**Crystals of space group I-4 that contain oxygen compared by band gaps**

For 7 crystals of space group I-4 that contain oxygen, we calculated the band gaps with vdW-DF-C09 in SIESTA, and the results are listed in the table. The structures used here had already been relaxed with another method, PBEsol. Do not confuse the mean atomic mass with the calculated values. It is taken from the formula.

| crystal | band gap (eV) | mean atomic mass (u) |
|---|---|---|
| YTaSi2O8 | 3.364 | 37.83 |
| YTaSiGeO8 | 3.398 | 41.55 |
| YTaGe2O8 | 3.327 | 45.26 |
| SrZrNbPbO6 | 0.000 | 57.49 |
| SrZrRuPbO6 | 0.000 | 58.31 |
| SrZrSnPbO6 | 3.298 | 60.07 |
| SrZrOsPbO6 | 0.000 | 67.23 |

- Take YTaGe2O8 and SrZrSnPbO6. Their band gaps are close, 3.327 eV and 3.298 eV, while their mean atomic masses are clearly apart, 45.26 u and 60.07 u.
- In most cases, going to a crystal with a larger band gap brings a lower mean atomic mass.
- SrZrSnPbO6 and SrZrNbPbO6 run against this: SrZrSnPbO6 has the larger band gap (3.298 eV against 0.000 eV), yet its mean atomic mass is higher (60.07 u against 57.49 u).
- Among the crystals that contain lead, of which there are 4, the band gap averages 0.825 eV. The rest of the table averages 3.363 eV.